## Table of density of states near the Fermi level, shear modulus and mean nearest-neighbour distance for crystals of the CsCl type that contain ruthenium

Below are the density of states near the Fermi level, shear modulus and mean nearest-neighbour distance of 6 crystals of the CsCl type that contain ruthenium. All values were calculated with PBE, using GPAW 26.7.0.

```
crystal  DOS within 0.2 eV of the Fermi level (states/eV per atom)  shear modulus (GPa)  mean nearest-neighbour distance (Å)
CuRu                                                          1.30                   63                                 2.56
VRu                                                           1.66                   78                                 2.60
ZrRu                                                          0.32                   80                                 2.83
HfRu                                                          0.24                   98                                 2.81
AlRu                                                          0.82                  105                                 2.60
TiRu                                                          0.27                  108                                 2.67
```

Highest value of shear modulus: TiRu, 108 GPa. Lowest value: CuRu, 63 GPa. Crystals with a higher shear modulus mostly have a lower density of states near the Fermi level. An exception: VRu, with a higher shear modulus than CuRu (78 GPa against 63 GPa), has a density of states near the Fermi level of 1.66 states/eV per atom, which is higher than the 1.30 states/eV per atom of CuRu.